### Change in volume per atom and distance to the site's neighbours of point defects in crystals that contain silicon

For 18 point defects in crystals that contain silicon we calculated the change in volume per atom and distance to the site's neighbours with CHGNet 0.3.0+D3(BJ) in the chgnet package, and the results are gathered in the table below.

```
crystal,crystal structure,defect,change in volume (%),mean distance to neighbours (Å)
Si3GeO8,Cmmm,"Al-doped, cell of 24 atoms",1.90,1.8730
SiC,P6_3mc,12.5% O,2.09,2.0556
MgZnSi2O6,R3,25% Ga,4.24,1.9583
BaSi6N8O,Imm2,"V-doped, cell of 32 atoms",1.18,1.7986
SiSn,P3m1,8.33% Al,0.27,2.6411
SiSeS,P3m1,"Sb-doped, cell of 27 atoms",2.98,2.5825
SiO2,C2/c,4.17% N,0.66,1.6699
TiSiO4,F-43m,25% Al,3.14,1.7422
Si6SnC7,R3m,4.76% B,0.72,2.1044
Si4SnC5,R3m,"Sb-doped, cell of 30 atoms",3.46,2.1050
In2Si2O7,C2/m,"Ge-doped, cell of 33 atoms",1.50,1.7473
Si3Ge3N8,P-6,"In-doped, cell of 28 atoms",3.65,2.0521
MgSiN2,R3m,"O-doped, cell of 28 atoms",1.61,1.8802
Si3N4,P6_3/m,"O-doped, cell of 28 atoms",0.17,1.8014
Zn3Si2GeN6,P31m,"Al-doped, cell of 36 atoms",0.34,1.9158
ZrHfSi2O8,Cm,"Pd-doped, cell of 36 atoms",3.17,2.0045
TiSiC2,P3m1,"Al-doped, cell of 48 atoms",0.43,1.9941
SiS2,CdI2 type,"Ge-doped, cell of 27 atoms",1.50,2.3763
```

No clear trend links the distance to the site's neighbours to the change in volume per atom in the data shown here. Pd-doped ZrHfSi2O8 and Al-doped TiSiC2 match closely in distance to the site's neighbours (2.0045 Å versus 1.9941 Å) but are well apart in change in volume per atom, where Pd-doped ZrHfSi2O8 has 3.17 % and Al-doped TiSiC2 has 0.43 %. Of all the crystals in the table, SiSn with 8.33% Al has the largest distance to the site's neighbours at 2.6411 Å, while SiO2 with 4.17% N has the smallest at 1.6699 Å.